For 13 crystals of space group R-3m, the minimum direct gaps were calculated with G0W0@PBE, using VASP 6.6.1, and are given below. Structural relaxation had been done beforehand with r2SCAN. The mean atomic mass was obtained from the formula of each crystal, not from the calculations.

```
crystal    minimum direct gap (eV)  mean atomic mass (u)
TlBiSe2                      0.521                142.83
LaTlSe2                      3.760                125.31
BaHgO2                       4.454                 92.48
CsBiF4                       7.083                 69.65
HfGeO4                       3.169                 52.52
MgCdS2                       2.606                 50.21
K2BrCl                       7.285                 48.39
YOF                          7.122                 41.30
BaGeF6                      10.148                 40.49
Ba2CaB2O6                    6.221                 39.30
NaNbN2                       2.018                 35.98
NaCoO2                       1.936                 28.48
B                            2.416                 10.81
```

The largest minimum direct gap in the table, 10.148 eV, was found for BaGeF6. The smallest, 0.521 eV, was found for TlBiSe2. Sorting the crystals by mean atomic mass did not bring the minimum direct gaps into any clear order. Averaged over the 3 crystals that contain fluorine, the minimum direct gap was 8.118 eV. For the rest it was 3.439 eV.